Using MACE 0.3.16 and the MACE-MPA-0 method, we computed the mean nearest-neighbour distance and density for 10 crystals that contain potassium, and the table gathers them in one place. The mean atomic mass was not computed in the calculations but derived from the formula.

```
crystal	structure	mean nearest-neighbour distance (Å)	density (g/cm³)	mean atomic mass (u)
K2CaZrO4	F-43m	2.50	2.08	34.19
CsKBrNO8	I-4m2	1.78	2.85	32.83
KCaZrNbO6	F-43m	2.20	4.30	35.93
KNb2AlO6	P4/mmm	2.19	4.33	34.79
KBa2Na3Sn2O8	P1	2.26	4.63	46.76
KHgI3	cubic perovskite	3.27	4.69	124.08
KLi3PbO4	P-1	2.07	4.73	36.79
KBiTe2	R-3m	3.28	5.52	125.82
KIn9Co2	P6/mmm	2.83	6.70	99.20
KTaO3	R3m	2.16	6.79	53.61
```

The mean nearest-neighbour distance ranges from 1.78 Å for CsKBrNO8 up to 3.28 Å for KBiTe2. The mean atomic mass and the mean nearest-neighbour distance are broadly linked, in that crystals with a higher mean atomic mass mostly show a larger mean nearest-neighbour distance.

Compare KTaO3 and K2CaZrO4: the mean atomic mass is higher for KTaO3 (53.61 u, against 34.19 u), while the mean nearest-neighbour distance is smaller (2.16 Å, against 2.50 Å). KLi3PbO4 and KNb2AlO6 also go against the trend. Although KLi3PbO4 has the higher mean atomic mass of the two (36.79 u versus 34.79 u), the mean nearest-neighbour distance of KLi3PbO4 is smaller: 2.07 Å, compared with 2.19 Å for KNb2AlO6.